# Calculated elastic constant C11, density, Debye temperature and formation energy of crystals of space group Pm-3m

Values of elastic constant C11, density, Debye temperature and formation energy for 20 crystals of space group Pm-3m are given below. They were calculated with VASP at the PBEsol level.

```
crystal,C11 (GPa),density (g/cm³),elastic Debye temperature (K),formation energy (eV/atom)
Ca3AsCl3,97.99,2.7,350,-2.044
Ca3SbCl3,84.69,2.8,302,-1.897
Mg3BiH3,83.21,3.2,323,0.331
Na3IO,59.87,3.5,306,-1.340
SrB6,426.91,3.5,854,-0.444
Sr3PN,128.69,4.1,363,-0.853
Ca3AsI3,79.17,4.1,229,-1.585
ZnSn3S4,146.58,5.2,278,-0.394
MgNi3O4,330.04,6.2,631,-1.246
NbV3C4,699.08,6.5,915,-0.490
Fe3NiN,287.98,7.8,473,-0.116
ZnFe3C,468.76,7.9,592,-0.043
GaFe3C,498.78,8.0,560,-0.145
In4CN3,277.27,8.3,474,0.488
HfCr3N4,560.88,8.5,696,-0.860
InNi3N,332.34,9.1,426,-0.193
Lu3InN,218.13,11.0,325,-1.083
Hf3TiC4,545.07,11.2,591,-0.959
Hf3SiN4,520.92,11.5,483,-1.376
Ta3WC4,835.17,14.9,597,-0.438
```

- Of all crystals listed, NbV3C4 has the highest Debye temperature (915 K) and Ca3AsI3 the lowest (229 K).
- Crystals with a higher elastic constant C11 mostly have a higher Debye temperature as well.
- The tendency does not hold for Hf3SiN4 and MgNi3O4. Here Hf3SiN4 has the higher elastic constant C11, 520.92 GPa against 330.04 GPa, but a lower Debye temperature, 483 K against 631 K.
- The 3 crystals that contain calcium have a mean Debye temperature of 294 K. The others have a mean of 523 K.